For 14 crystals of space group Pm, Poisson's ratio, formation energy and shear modulus were computed with the unnamed code at the rVV10 level and are collected below. No conclusion on whether these crystals can be made follows from the calculations, and some have never been made.

```
crystal     Poisson's ratio  formation energy (eV/atom)  shear modulus (GPa)
TaNbMo2S8            0.2535                      -1.060                   33
BiSb3Se4S2           0.2494                      -0.337                   22
Al4Si4TeS3           0.2645                      -0.567                   21
ZrTiSe5S             0.2683                      -0.943                   20
Ge4Te3S              0.2649                      -0.165                   19
Ge4SeS3              0.2515                      -0.387                   18
GeSnSeS              0.2674                      -0.432                   16
Th2Se3S3             0.3007                      -1.503                   16
AsP3Te6              0.2797                       0.127                   16
Ga2TeSe              0.2693                      -0.433                   15
ThSe2S               0.3088                      -1.455                   14
InBiTeS2             0.3198                      -0.406                   14
GePb3Se4             0.2865                      -0.312                   13
As3PS6               0.3041                      -0.197                   13
```

Across the set, formation energy spans -1.503 eV/atom (Th2Se3S3) to 0.127 eV/atom (AsP3Te6). Within this table, shear modulus gives little indication of formation energy. Crystals that contain sulfur (11 in total) have a mean formation energy of -0.677 eV/atom, against -0.206 eV/atom for the others.